**Results for sheets that contain germanium: band gap and ionisation energy**

For this table we calculated the band gap and ionisation energy of 12 sheets that contain germanium, using HSE06@PBE as implemented in GPAW. Structure relaxation was done in an earlier step, using PBE+D3(BJ).

| crystal | form | band gap (eV) | ionisation energy (eV) |
|---|---|---|---|
| SiGeP2 | single layer | 2.4 | 6.0 |
| SiGe2P3 | single layer | 2.5 | 6.0 |
| GeSnS4 | 2 layers | 1.6 | 7.0 |
| GeAsSe | 3 layers | 2.3 | 6.1 |
| ZnGeBr6 | 2 layers | 2.4 | 7.7 |
| CdGeI4 | single layer | 2.7 | 6.3 |
| GeS2 | single layer | 2.5 | 6.3 |
| GeSn2Se6 | 3 layers | 0.9 | 6.2 |
| Hg2GeO4 | 2 layers | 3.7 | 8.0 |
| CdGeCl6 | single layer | 3.9 | 8.7 |
| GeP | 3 layers | 1.0 | 4.9 |
| Ge2CO2 | 3 layers | 2.8 | 8.5 |

On the whole, band gap and ionisation energy rise together here: a larger band gap usually comes with a higher ionisation energy. The trend does not hold for SiGe2P3 and GeSnS4. SiGe2P3 has a larger band gap than GeSnS4 (2.5 eV and 1.6 eV). Its ionisation energy of 6.0 eV is still lower than the 7.0 eV of GeSnS4. The largest band gap in this set belongs to CdGeCl6 (3.9 eV). The smallest belongs to GeSn2Se6 (0.9 eV).